Calculations with PBE in CP2K yield the density of states near the Fermi level and surface energy of 10 films with (110) faces that contain niobium, which the table collects.

```
crystal        crystal structure    film  DOS within 0.2 eV of the Fermi level (states/eV per atom)  surface energy (J/m²)
NbAs2(110)                I4/mmm  12.0 Å                                                      0.549                   0.77
Nb4PBr(110)                 P4mm   9.5 Å                                                      0.716                   1.04
TaNbC2(110)               P4/mmm   6.7 Å                                                      0.416                   1.58
NbAl3Pt2(110)             Pmc2_1  11.2 Å                                                      0.551                   1.81
Nb3Al8(110)                 C2/m  10.6 Å                                                      0.557                   1.86
Nb(110)                      bcc   4.7 Å                                                      1.380                   2.08
TaNb3(110)                 Fm-3m   9.4 Å                                                      1.344                   2.19
NbAlRu2(110)             Heusler   6.6 Å                                                      0.781                   2.49
NbW(110)                    Cmme   9.2 Å                                                      0.972                   2.92
Nb3Mo4(110)                 C2/m   9.2 Å                                                      1.003                   2.99
```

On the whole, a higher density of states near the Fermi level goes with a higher surface energy. Compare Nb(110) and NbW(110): the first has the higher density of states near the Fermi level, 1.380 states/eV per atom against 0.972 states/eV per atom, but its surface energy is lower, 2.08 J/m² against 2.92 J/m². Similar densities of states near the Fermi level, 0.549 states/eV per atom and 0.551 states/eV per atom, go with clearly different surface energies in NbAs2(110) and NbAl3Pt2(110): 0.77 J/m² and 1.81 J/m². The highest surface energy in the table belongs to Nb3Mo4(110), the lowest surface energy to NbAs2(110).